**A computational survey of mean nearest-neighbour distance and density in crystals of space group Pmc2_1**

The mean nearest-neighbour distance and density of 12 crystals of space group Pmc2_1 were determined by rigid-ion Morse calculations in LAMMPS and are presented below.

| crystal | mean nearest-neighbour distance (Å) | density (g/cm³) |
|---|---|---|
| TiSiO4 | 1.6620 | 2.0 |
| Mg3ZnSi2O8 | 1.7337 | 3.6 |
| Mg3NiSi2O8 | 1.7351 | 3.6 |
| Mg3CoSi2O8 | 1.7354 | 3.5 |
| ZrSiO4 | 1.7469 | 2.9 |
| MgZnGe2O6 | 1.9159 | 5.9 |
| MgZn3O4 | 1.9630 | 5.0 |
| MgZnO2 | 1.9658 | 4.3 |
| MgCoO2 | 1.9805 | 4.0 |
| MnZnO2 | 1.9871 | 5.0 |
| MgZnSn2O6 | 2.0284 | 6.4 |
| SrSc2ZrO6 | 2.1265 | 4.9 |

In general, the density is higher where the mean nearest-neighbour distance is larger, although the relation is not strict. This tendency is not without exceptions. Although MgCoO2 has the larger mean nearest-neighbour distance (1.9805 Å against 1.9159 Å for MgZnGe2O6), its density of 4.0 g/cm³ is lower than that of MgZnGe2O6, 5.9 g/cm³. Likewise, ZrSiO4 does not follow the trend when compared with Mg3ZnSi2O8: its mean nearest-neighbour distance is larger (1.7469 Å against 1.7337 Å), whereas its density, at 2.9 g/cm³, is lower than the 3.6 g/cm³ of Mg3ZnSi2O8. It should be borne in mind that such calculations do not indicate whether every crystal listed can be made. Some are known only on paper.